Using GPAW with r2SCAN, we computed band gaps for 15 crystals of space group P-6m2 that contain oxygen. The values follow. These calculations use structures relaxed with PBEsol. Unlike the other columns, the mean atomic mass follows from the formula alone.

```
crystal    mean atomic mass (u)  band gap (eV)
LaYO3                        55           2.25
LaScO3                       46           1.97
Y2GaInO6                     46           2.88
Li2HfMoO4                    44           0.00
MgSnO2                       44           0.00
LaAlO3                       43           2.11
AlGaIn2O6                    42           2.51
GaCuO2                       41           0.00
LuSc2AlO6                    39           4.02
ScGaCu2O4                    38           1.22
CuScO2                       35           0.00
Li2ZrMoO4                    33           0.00
YSc2AlO6                     30           4.02
MgCuO2                       30           0.00
Sc2AlGaO6                    28           3.83
```

For the 5 entries that contain aluminium, the mean band gap comes to 3.30 eV, compared with 0.83 eV for the rest. No clear link between the band gap and the mean atomic mass appears here.

Some of these crystals exist only on paper, and calculations of this kind do not show which can be made.